Here are 6 single layers with their work function and density of states near the Fermi level. The values come from LDA calculations run in Quantum ESPRESSO. The crystal structures were relaxed with r2SCAN+D3(BJ) beforehand.

```
crystal  work function (eV)  DOS within 0.2 eV of the Fermi level (states/eV per atom)
Ti2PTe2                5.18                                                       0.48
NbMoSe4                5.76                                                       0.64
CuSe                   5.87                                                       0.68
CoO2                   7.96                                                       0.79
NbS2                   6.33                                                       0.92
YCl                    4.90                                                       1.74
```

Density of states near the Fermi level and work function show no clear connection in this set of crystals. CoO2 has the largest work function in the table at 7.96 eV, and YCl the smallest at 4.90 eV.